### Density of states near the Fermi level and substitution energy of point defects in crystals that contain cobalt

Calculations with PBEsol in GPAW 26.7.0 provide the density of states near the Fermi level and substitution energy of 11 point defects in crystals that contain cobalt, which are given in the table below.

<table>
<tr><th>crystal</th><th>crystal structure</th><th>defect</th><th>DOS within 0.4 eV of the Fermi level (states/eV per atom)</th><th>substitution energy (eV)</th></tr>
<tr><td>Co2Mo</td><td>I4_1/amd</td><td>Ta-doped, −1.2% biaxial strain in the (001) plane, cell of 24 atoms</td><td>1.6</td><td>-0.78</td></tr>
<tr><td>TaNbCo6</td><td>P4/mmm</td><td>Hf-doped, cell of 32 atoms</td><td>1.1</td><td>0.12</td></tr>
<tr><td>AlCo</td><td>R-3m</td><td>Fe-doped, cell of 32 atoms</td><td>0.9</td><td>0.24</td></tr>
<tr><td>ZrCo2Si2</td><td>I4/mmm</td><td>Sb-doped, cell of 25 atoms</td><td>0.6</td><td>2.13</td></tr>
<tr><td>Ti2MnCo</td><td>Heusler</td><td>V-doped, cell of 32 atoms</td><td>0.6</td><td>0.53</td></tr>
<tr><td>ScCo2Si2</td><td>I4/mmm</td><td>Pt-doped, cell of 25 atoms</td><td>0.6</td><td>-0.28</td></tr>
<tr><td>Li4In2CoCu</td><td>R3m</td><td>Ni-doped, cell of 32 atoms</td><td>0.5</td><td>0.36</td></tr>
<tr><td>Lu2Al8Co</td><td>P4/mmm</td><td>Nb-doped, cell of 33 atoms</td><td>0.3</td><td>0.70</td></tr>
<tr><td>CoSi2</td><td>R-3m</td><td>Pd-doped, −1% biaxial strain in the (111) plane, cell of 24 atoms</td><td>0.3</td><td>0.86</td></tr>
<tr><td>Co2NiRuSi8</td><td>P4/mmm</td><td>Al-doped, cell of 24 atoms</td><td>0.3</td><td>2.18</td></tr>
<tr><td>CoSbS</td><td>Pmn2_1</td><td>Nb-doped, cell of 24 atoms</td><td>0.2</td><td>0.68</td></tr>
</table>

A tendency can be seen in the table: a higher substitution energy mostly comes with a lower density of states near the Fermi level. Not every pair follows this pattern. For Sb-doped ZrCo2Si2 the substitution energy is 2.13 eV and for Nb-doped CoSbS it is 0.68 eV, so Sb-doped ZrCo2Si2 has the higher substitution energy, yet the density of states near the Fermi level of Sb-doped ZrCo2Si2, 0.6 states/eV per atom, is higher than the 0.2 states/eV per atom of Nb-doped CoSbS. The substitution energy is highest for Al-doped Co2NiRuSi8, at 2.18 eV, and lowest for Ta-doped Co2Mo, at -0.78 eV. For the 4 crystals that contain silicon, the substitution energy averages 1.22 eV, against 0.26 eV for the other crystals.

All defects considered are neutral. Their energies are given for atoms exchanged with the pure elements.